### Maximum gap near the Fermi level and maximum atomic spin moment for point defects in crystals that contain oxygen

The following 14 point defects in crystals that contain oxygen are listed with their maximum gap near the Fermi level and maximum atomic spin moment, as calculated in Quantum ESPRESSO with PBEsol.

```
crystal    crystal structure                                            defect  max. gap near the Fermi level (eV)  max. spin moment of an atom (μB)
ScGaCu2O4              P-3m1               Cu-on-Sc antisite, cell of 32 atoms                                 0.5                              0.77
TiNi2O4               spinel                                            25% Al                                 0.5                              1.44
BaTi2PbO6               Pmm2                                           16.7% N                                 0.9                              0.60
GeSnO4                Pmn2_1                      Sn vacancy, cell of 23 atoms                                 1.0                              0.58
Ta3NbO10                  P1        Ta vacancy (site 1 of 3), cell of 27 atoms                                 1.2                              0.29
Ti3GeO8                 C222                                           12.5% N                                 1.3                              0.51
Ta2O5                   Pbam                         N-doped, cell of 28 atoms                                 1.5                              0.56
Y2TaNbO8                  C2        middle pair of N dopants, cell of 24 atoms                                 2.1                              1.06
CdBiClO2                   –               Bi vacancy, sheet, cell of 19 atoms                                 2.2                              0.21
ScAlO3                   R32                        Ge-doped, cell of 40 atoms                                 2.8                              0.20
Si2SnO6                   C2                        In-doped, cell of 36 atoms                                 3.2                              0.11
MgO                 wurtzite                  F interstitial, cell of 37 atoms                                 3.5                              0.09
Ba4Nb2O9              P6_3/m                        Ti-doped, cell of 30 atoms                                 3.6                              0.16
LaYTa2O8                  C2  Y-on-Ta antisite (site 1 of 2), cell of 24 atoms                                 4.0                              0.37
```

Maximum atomic spin moment: maximum 1.44 μB (TiNi2O4 with 25% Al), minimum 0.09 μB (the F interstitial in MgO). As a tendency, maximum gap near the Fermi level is smaller in crystals whose maximum atomic spin moment is larger. One exception: Y2TaNbO8 (middle pair of N dopants), with maximum atomic spin moment 1.06 μB, has a maximum gap near the Fermi level of 2.1 eV, while the Sn vacancy in GeSnO4, with maximum atomic spin moment 0.58 μB, has 1.0 eV. So Y2TaNbO8 (middle pair of N dopants) has the larger maximum atomic spin moment but its maximum gap near the Fermi level is larger. The same departure occurs for the Y-on-Ta antisite in LaYTa2O8 relative to Ge-doped ScAlO3: with maximum atomic spin moment at 0.37 μB against 0.20 μB, the maximum gap near the Fermi level of the Y-on-Ta antisite in LaYTa2O8 is larger, at 4.0 eV against 2.8 eV. Mean maximum atomic spin moment: 0.85 μB for the 3 crystals that contain titanium, 0.40 μB for the rest.